**Density of states near the Fermi level, change in volume per atom and distance to the site's neighbours for point defects in crystals that contain silicon**

Here are density of states near the Fermi level, change in volume per atom and distance to the site's neighbours for 10 point defects in crystals that contain silicon. The calculations used PBEsol and were carried out in GPAW.

```
crystal   crystal structure                      defect  DOS within 0.4 eV of the Fermi level (states/eV per atom)  change in volume (%)  mean distance to neighbours (Å)
SiGe7                    R3  Sb-doped, cell of 32 atoms                                                       0.25                 1.667                            2.657
V5SiB2               I4/mcm                      25% Cl                                                       0.52                 2.877                            2.294
YSi2                 P6/mmm                    6.25% Ge                                                       0.51                 0.783                            2.427
SiGe2C                  R3m                     14.3% S                                                       0.20                 5.122                            2.218
Pd6SiGe2                P-6                    16.7% Ga                                                       0.25                 0.008                            2.457
Si3C                    R3m  Sb-doped, cell of 28 atoms                                                       0.20                10.087                            2.574
CoSi2              fluorite                    6.25% Ge                                                       0.36                 0.871                            2.340
Pt2SiGe              P2_1/m                    12.5% Zn                                                       0.30                 0.682                            2.712
NiSi                  P2_13                      25% Au                                                       0.40                14.104                            2.562
Si7Ge                  R-3m  Al-doped, cell of 32 atoms                                                       0.48                 0.809                            2.560
```

Compare Sb-doped Si3C with Al-doped Si7Ge. Their distances to the site's neighbours nearly match, at 2.574 Å and 2.560 Å. Their densities of states near the Fermi level do not, at 0.20 states/eV per atom and 0.48 states/eV per atom. Sorting by distance to the site's neighbours gives no clear order in density of states near the Fermi level.